## Computed distance to the site's neighbours and change in volume per atom of selected point defects in crystals that contain titanium

This table contains calculated values of distance to the site's neighbours and change in volume per atom for 15 point defects in crystals that contain titanium. All calculations were done in SevenNet using SevenNet-0.

```
crystal    crystal structure                                           defect  mean distance to neighbours (Å)  change in volume (%)
HfTiSi2O8              I-4m2                        N-doped, cell of 36 atoms                           1.7255                 0.709
Zr2HfTiO8                I-4                       Sb-doped, cell of 48 atoms                           1.9508                 2.690
TiSiC2                   R3m                        N-doped, cell of 48 atoms                           1.9894                -0.392
Sr3Ti2O7              I4/mmm                       Ta-doped, cell of 24 atoms                           1.9975                 2.182
BaSrTi2O6               P4mm                       Fe-doped, cell of 30 atoms                           2.0397                -0.646
Ti4O5                   I4/m                        N-doped, cell of 36 atoms                           2.0416                -0.360
Sr2ZrTiO6               I4/m                                          16.7% N                           2.1001                 2.445
ZrHf2TiO8                 Pm                       Ta-doped, cell of 24 atoms                           2.1002                -0.098
TiTa2MoC2               P3m1                       Nb-doped, cell of 24 atoms                           2.1765                 0.674
TiNb2CN2               P-3m1                       Mn-doped, cell of 24 atoms                           2.1889                -0.453
HfTi3N4                 Cmmm  16.7% Zr, +1% biaxial strain in the (001) plane                           2.2036                 2.255
Ti5NbRu6              I4/mmm                                           10% Hf                           2.7804                 1.371
ZrTiPt6             P6_3/mmc                       Sc-doped, cell of 32 atoms                           2.8704                 0.712
Ti2GaN              P6_3/mmc                       Fe-doped, cell of 32 atoms                           2.8798                -1.029
TiTaW2                 P-3m1                                         11.1% Hf                           3.0224                 0.971
```

The distance to the site's neighbours is largest for TiTaW2 with 11.1% Hf (3.0224 Å) and smallest for N-doped HfTiSi2O8 (1.7255 Å). A clear trend of the distance to the site's neighbours with the change in volume per atom is not found for these crystals. The mean distance to the site's neighbours is 1.9936 Å for the 7 crystals that contain oxygen and 2.5139 Å for all other crystals in the table.